This table gives calculated values of volume per atom, formation energy and lattice parameter c for 8 crystals of space group I-4m2 that contain tellurium. The calculations were done with vdW-DF-C09 in SIESTA. The mean atomic mass in the table is not a result of the calculations. It follows directly from the chemical formula.

| crystal | volume per atom (Å³) | mean atomic mass (u) | formation energy (eV/atom) | c (Å) |
|---|---|---|---|---|
| Zn2CdTe3 | 31.02 | 104 | -0.256 | 18.92 |
| MgZn2Te3 | 30.74 | 90 | -0.435 | 18.84 |
| GeBiSbTe4 | 32.55 | 131 | -0.019 | 12.03 |
| Zn2HgTe3 | 31.29 | 119 | -0.185 | 18.96 |
| Zn3TeSe2 | 25.02 | 80 | -0.473 | 17.44 |
| PbBiSbTe4 | 35.36 | 150 | -0.076 | 12.53 |
| Mg3TeSe2 | 28.99 | 60 | -1.121 | 18.30 |
| Cd3TeSe2 | 30.45 | 104 | -0.436 | 18.61 |

If you compare the lattice parameter c with the mean atomic mass, you will not find any clear pattern here.